For this numerical experiment the band gaps of 13 crystals of two elements were calculated with Hartree–Fock, using the unnamed plane-wave code, and the results are collected in the following table. The mean atomic mass listed for each crystal follows from its formula alone and does not come from the calculations.

| crystal | structure | band gap (eV) | mean atomic mass (u) |
|---|---|---|---|
| PtAs2 | pyrite | 5.56 | 115.0 |
| TlF | Pbcm | 9.09 | 111.7 |
| LaBr3 | P6_3/m | 11.24 | 94.7 |
| HgF2 | fluorite | 12.76 | 79.5 |
| AlSb | zinc blende | 6.56 | 74.4 |
| Li2Te | antifluorite | 8.35 | 47.2 |
| Li2Se | antifluorite | 9.54 | 31.0 |
| BeF2 | P3_121 | 20.61 | 15.7 |
| Li2S | antifluorite | 10.45 | 15.3 |
| MgB4 | Pnma | 4.50 | 13.5 |
| Be2C | antifluorite | 7.83 | 10.0 |
| Li2O | antifluorite | 15.07 | 10.0 |
| MgH2 | rutile | 12.00 | 8.8 |

Of all the crystals listed, BeF2 shows the largest band gap (20.61 eV) and MgB4 the smallest (4.50 eV). Comparing the mean atomic mass with the band gap, we find no consistent pattern in these data.